# Longitudinal speed of sound and maximum zone-centre phonon frequency without LO shift of crystals that contain indium

Listed here are 8 crystals that contain indium together with their longitudinal speed of sound and maximum zone-centre phonon frequency without LO shift. The calculations used PBEsol+D3(BJ) as implemented in SIESTA.

| crystal | longitudinal speed of sound (km/s) | max. phonon at Γ, no LO shift (cm⁻¹) |
|---|---|---|
| In2O3 (R-3c) | 5.79 | 587 |
| In3BP4 (P-43m) | 5.43 | 580 |
| AlIn5P6 (P3m1) | 5.09 | 442 |
| In3AsPN (Imm2) | 4.58 | 416 |
| InP (wurtzite) | 4.81 | 340 |
| InP (zinc blende) | 4.80 | 311 |
| InAs (wurtzite) | 4.07 | 224 |
| InAs (zinc blende) | 4.13 | 222 |

On the whole, maximum zone-centre phonon frequency without LO shift follows longitudinal speed of sound: where the longitudinal speed of sound is higher, the maximum zone-centre phonon frequency without LO shift tends to be higher. InP (wurtzite) and In3AsPN go against this: InP (wurtzite) has the higher longitudinal speed of sound of the two (4.81 km/s against 4.58 km/s), yet its maximum zone-centre phonon frequency without LO shift is lower, 340 cm⁻¹ against 416 cm⁻¹.

In2O3 and InAs (wurtzite) mark the two ends of the range in longitudinal speed of sound, with 5.79 km/s and 4.07 km/s. For the 3 entries that contain arsenic, the mean longitudinal speed of sound comes to 4.26 km/s, while the rest come to 5.18 km/s.